**Results for chlorine-doped crystals that contain oxygen: maximum gap near the Fermi level and change in volume per atom**

Here we collect maximum gap near the Fermi level and change in volume per atom of 13 chlorine-doped crystals that contain oxygen, each value calculated with PBE using VASP 6.6.1.

| crystal | crystal structure | defect | max. gap near the Fermi level (eV) | change in volume (%) |
|---|---|---|---|---|
| Al2Ga2GeO8 | C2/m | Cl-doped, cell of 26 atoms | 2.15 | 10.675 |
| HfSi2SnO8 | Cmm2 | Cl-doped, cell of 24 atoms | 0.99 | 7.561 |
| MgZnO2 | R-3m | Cl-doped, cell of 28 atoms | 2.11 | 7.454 |
| ZnBe3O4 | Amm2 | Cl-doped, cell of 32 atoms | 3.14 | 6.390 |
| WO3 | P4/nmm | Cl-doped, cell of 32 atoms | 0.72 | 5.647 |
| BaCaW2O8 | I-4 | Cl-doped, cell of 24 atoms | 2.95 | 5.518 |
| Mg2Zn3O5 | R3m | Cl-doped, cell of 30 atoms | 1.16 | 4.944 |
| MgO | rock salt | Cl-doped, cell of 54 atoms | 4.15 | 4.560 |
| BaSr2Ti3O9 | P-3m1 | Cl-doped, cell of 30 atoms | 1.69 | 4.389 |
| ZrSiO4 | I4_1/amd | Cl-doped, cell of 36 atoms | 4.23 | 3.972 |
| Si2N2O | Cmc2_1 | Cl-doped, cell of 30 atoms | 3.68 | 3.728 |
| MnO2 | P4_2nm | Cl-doped, cell of 36 atoms | 0.36 | 3.493 |
| V2O5 | Pnma | Cl-doped, cell of 28 atoms | 1.32 | -1.313 |

In this table the change in volume per atom and the maximum gap near the Fermi level show no clear relation. The change in volume per atom spans from -1.313 % for Cl-doped V2O5 to 10.675 % for Cl-doped Al2Ga2GeO8.